We calculated the volume per atom, band gap and formation energy of 20 crystals that contain gallium with r2SCAN in VASP and list the results below. These calculations say nothing about whether each crystal can be made. Some of them exist only on paper.

\begin{tabular}{lrrrr}
\hline
crystal & structure & volume per atom (Å³) & band gap (eV) & formation energy (eV/atom) \\
\hline
ScGaO3 & Pnma & 10.1 & 5.105 & -2.950 \\
Hf2NbGaO8 & I-4 & 10.6 & 3.462 & -3.253 \\
GdGaO3 & cubic perovskite & 11.1 & 2.832 & -2.783 \\
NbGaO4 & I-4m2 & 12.2 & 2.224 & -2.537 \\
ScGaIn2N4 & R3m & 11.6 & 1.679 & -0.539 \\
Ga6AsN5 & P31m & 12.9 & 1.401 & -0.485 \\
GaCuS2 & I-42d & 18.6 & 1.256 & -0.721 \\
Al7Ga2InSb6As4 & Pm & 27.2 & 0.740 & -0.343 \\
AlGaIn2As4 & Amm2 & 25.5 & 0.593 & -0.450 \\
Al3GaFe2 & C2 & 12.5 & 0.327 & -0.141 \\
AlGaIn3Sb5 & Pm & 32.7 & 0.260 & -0.223 \\
Mg2VGaP4 & I-4 & 22.0 & 0.258 & -0.433 \\
Al2GaIn5Sb2As6 & Pm & 27.9 & 0.000 & -0.352 \\
Zr10AlGaPb6 & P-31m & 22.2 & 0.000 & -0.497 \\
BaAlGa & P-6m2 & 30.0 & 0.000 & -0.440 \\
Ga5Sb3As2 & R3m & 26.4 & 0.000 & -0.285 \\
GaIn4Sb3As2 & Cm & 31.2 & 0.000 & -0.274 \\
Ti6GaSb & P-6m2 & 17.0 & 0.000 & -0.368 \\
GaTlAg2O4 & P-3m1 & 14.0 & 0.000 & -0.929 \\
AlGaIn6P8 & Amm2 & 20.2 & 0.000 & -0.085 \\
\hline
\end{tabular}

The volume per atom broadly decreases as the band gap increases across the table. Al7Ga2InSb6As4 is an exception: its band gap is larger than that of GaTlAg2O4 (0.740 eV against 0.000 eV), yet its volume per atom is larger (27.2 Å³ against 14.0 Å³). No crystal in the table exceeds AlGaIn3Sb5 in volume per atom, at 32.7 Å³, and none falls below ScGaO3, at 10.1 Å³. Averaged over the 5 crystals that contain oxygen, the volume per atom is 11.6 Å³, against 22.5 Å³ for the rest.